The table lists the Young's modulus and mean nearest-neighbour distance of 16 crystals that contain mercury, all calculated with SevenNet-0 in SevenNet.

```json
[
  {"crystal": "Zn3HgO4", "structure": "P3m1", "Young's modulus (GPa)": 70.9, "mean nearest-neighbour distance (Å)": 2.0286},
  {"crystal": "MgHgO2", "structure": "Pmn2_1", "Young's modulus (GPa)": 65.7, "mean nearest-neighbour distance (Å)": 2.0591},
  {"crystal": "Be3HgS4", "structure": "P3m1", "Young's modulus (GPa)": 83.1, "mean nearest-neighbour distance (Å)": 2.1387},
  {"crystal": "ZnCd2HgS4", "structure": "Cm", "Young's modulus (GPa)": 46.3, "mean nearest-neighbour distance (Å)": 2.4618},
  {"crystal": "Zn6CdHgSe8", "structure": "Cm", "Young's modulus (GPa)": 48.4, "mean nearest-neighbour distance (Å)": 2.5078},
  {"crystal": "Cd7HgS8", "structure": "Cm", "Young's modulus (GPa)": 36.5, "mean nearest-neighbour distance (Å)": 2.5752},
  {"crystal": "Li2HgSiTe4", "structure": "I-42m", "Young's modulus (GPa)": 23.6, "mean nearest-neighbour distance (Å)": 2.6344},
  {"crystal": "ZnHg2Te2S", "structure": "Imm2", "Young's modulus (GPa)": 26.5, "mean nearest-neighbour distance (Å)": 2.6590},
  {"crystal": "CdHgTeS", "structure": "R3m", "Young's modulus (GPa)": 25.4, "mean nearest-neighbour distance (Å)": 2.6630},
  {"crystal": "Zn2Hg2Te3Se", "structure": "Pmm2", "Young's modulus (GPa)": 32.8, "mean nearest-neighbour distance (Å)": 2.6660},
  {"crystal": "Cd2HgSe3", "structure": "Imm2", "Young's modulus (GPa)": 32.2, "mean nearest-neighbour distance (Å)": 2.6958},
  {"crystal": "HgSnTeSe", "structure": "Ima2", "Young's modulus (GPa)": 14.4, "mean nearest-neighbour distance (Å)": 2.8462},
  {"crystal": "HgSbSe2", "structure": "R-3m", "Young's modulus (GPa)": 28.5, "mean nearest-neighbour distance (Å)": 2.9493},
  {"crystal": "Ag5Hg4", "structure": "I4/mmm", "Young's modulus (GPa)": 13.1, "mean nearest-neighbour distance (Å)": 2.9695},
  {"crystal": "NaAuHg", "structure": "P-6m2", "Young's modulus (GPa)": 30.9, "mean nearest-neighbour distance (Å)": 2.9910},
  {"crystal": "Hg2TeSe", "structure": "P4/mmm", "Young's modulus (GPa)": 29.3, "mean nearest-neighbour distance (Å)": 2.9922}
]
```

The mean nearest-neighbour distance spans from Zn3HgO4, at 2.0286 Å, to Hg2TeSe, at 2.9922 Å. Crystals with a larger mean nearest-neighbour distance tend to have a lower Young's modulus, though not in every case. The trend fails for NaAuHg and Li2HgSiTe4. NaAuHg leads in mean nearest-neighbour distance, 2.9910 Å to 2.6344 Å, and yet its Young's modulus of 30.9 GPa is higher than the 23.6 GPa of Li2HgSiTe4.